### Crystals that contain cadmium: volume per atom, maximum zone-centre phonon frequency without LO shift and formation energy

Calculations with PET-OMat-S in UPET gave the volume per atom, maximum zone-centre phonon frequency without LO shift and formation energy shown here. The set covers 10 crystals that contain cadmium. Mean atomic mass is a property of the formula, not an output of the calculations.

| crystal | structure | volume per atom (Å³) | mean atomic mass (u) | max. phonon at Γ, no LO shift (cm⁻¹) | formation energy (eV/atom) |
|---|---|---|---|---|---|
| Cd2BiCl | P-6m2 | 34.18 | 117.31 | 155.0 | -0.358 |
| Zn2CdSbP | P4mm | 23.68 | 79.18 | 209.1 | 0.070 |
| Cd2PCl | P3m1 | 29.48 | 72.81 | 290.9 | -0.452 |
| Cd2Hg2Te3Se | Pmmm | 27.77 | 135.97 | 120.8 | -0.154 |
| ScAlCdAg | F-43m | 19.24 | 73.05 | 242.4 | -0.219 |
| Cd5TeSe3S | Imm2 | 30.32 | 95.86 | 240.0 | -0.584 |
| ZnCd2Ge | F-43m | 20.59 | 90.71 | 98.9 | 0.172 |
| ZnCd3N | Pm-3m | 19.95 | 83.32 | 335.0 | 0.477 |
| MnCdTe2 | P-3m1 | 26.78 | 105.64 | 143.5 | -0.180 |
| Mn2CdPdSb2 | R3m | 22.68 | 95.37 | 186.9 | 0.071 |

A higher formation energy usually goes with a smaller volume per atom in this table. Not all pairs follow the trend. Zn2CdSbP has a higher formation energy than ScAlCdAg (0.070 eV/atom vs. -0.219 eV/atom). Its volume per atom is larger, though: 23.68 Å³ vs. 19.24 Å³. The volume per atom is largest for Cd2BiCl and smallest for ScAlCdAg. The two values are 34.18 Å³ and 19.24 Å³.